Each row of the table belongs to one of 8 crystals of space group P-3m1 and gives density and volume per atom, calculated with PBEsol in VASP.

| crystal | density (g/cm³) | volume per atom (Å³) |
|---|---|---|
| RbAgI2 | 5.2 | 35.5 |
| Si5Ge | 2.9 | 20.4 |
| InAu3Pd4 | 12.5 | 18.8 |
| LiMg3Au2 | 7.6 | 17.3 |
| Sb2O3 | 7.0 | 13.9 |
| BaSr2Nb3O9 | 6.2 | 13.2 |
| MgSc2C2 | 3.5 | 13.1 |
| TaVN2 | 11.2 | 9.6 |

Of the crystals in the table, RbAgI2 has the largest volume per atom, 35.5 Å³, and TaVN2 the smallest volume per atom, 9.6 Å³. Across the table, the volume per atom and the density vary without a clear connection. Since density is the mean atomic mass divided by the volume per atom, a mass in u and a volume in Å³ give u/Å³, and a factor of 1.6605 turns this into g/cm³.